**Crystals that contain oxygen: calculated band gaps**

Below, 8 crystals that contain oxygen are listed together with their band gaps, which were obtained from PBEsol calculations in CP2K. Before the values were calculated, the structures were relaxed with r2SCAN. The mean atomic mass in the table is not a result of the calculations but follows from the formula.

| crystal | structure | mean atomic mass (u) | band gap (eV) |
|---|---|---|---|
| ZrHfTi2O8 | Amm2 | 41.12 | 2.375 |
| HfTi3O8 | Immm | 37.51 | 1.908 |
| TaNbO5 | Pm | 50.55 | 1.747 |
| Ti3N2O3 | Cm | 27.45 | 1.558 |
| Cr2CoO4 | spinel | 32.42 | 0.165 |
| ZnCdO2 | P3m1 | 52.45 | 0.000 |
| RuGe3O8 | Immm | 37.25 | 0.000 |
| Pt3O4 | Pm-3n | 92.75 | 0.000 |

The mean atomic mass of HfTi3O8, 37.51 u, is close to that of RuGe3O8, 37.25 u. The band gap, however, is 1.908 eV for HfTi3O8 and 0.000 eV for RuGe3O8. In this set, the mean atomic mass and the band gap appear to be unrelated. For the 3 entries that contain titanium, the mean band gap comes to 1.947 eV. The other entries give a mean of 0.382 eV.

The band gaps given by PBEsol are usually smaller than measured values.